# Calculated band gap, density and mean nearest-neighbour distance for crystals that contain sulfur

Listed here are 13 crystals that contain sulfur with their band gap, density and mean nearest-neighbour distance, as calculated with PBEsol in the unnamed plane-wave code.

```
crystal        structure  band gap (eV)  density (g/cm³)  mean nearest-neighbour distance (Å)
Be4PbSe4S           Imm2            0.4              5.1                                2.267
Ag4Sb4Se7S           R3m            0.0              6.9                                2.780
Zn8SO7              P3m1            0.6              5.5                                1.990
CuAg2Se2C3SN3         Cm            1.8              3.5                                1.541
Zn5HgSe2S4            Cm            1.2              5.3                                2.356
Ag2S               Pn-3m            1.6              5.4                                2.307
ScTaS2             P-6m2            0.0              6.2                                2.481
ZnBeS2            Pmc2_1            3.1              3.5                                2.154
Zn2SeS                P2            1.1              5.4                                2.378
Mn2ZnS3             C2/c            0.0              4.8                                2.487
Zn2Cd6Se5S3          R3m            0.0              6.6                                2.701
SrAlGaS4          P4/nbm            2.5              3.2                                2.385
Ge2SeS3               P1            1.9              3.3                                2.254
```

A larger band gap mostly goes with a smaller mean nearest-neighbour distance in this table. The mean nearest-neighbour distance of SrAlGaS4 is larger than that of Zn8SO7 (2.385 Å against 1.990 Å), even though SrAlGaS4 has the larger band gap (2.5 eV against 0.6 eV).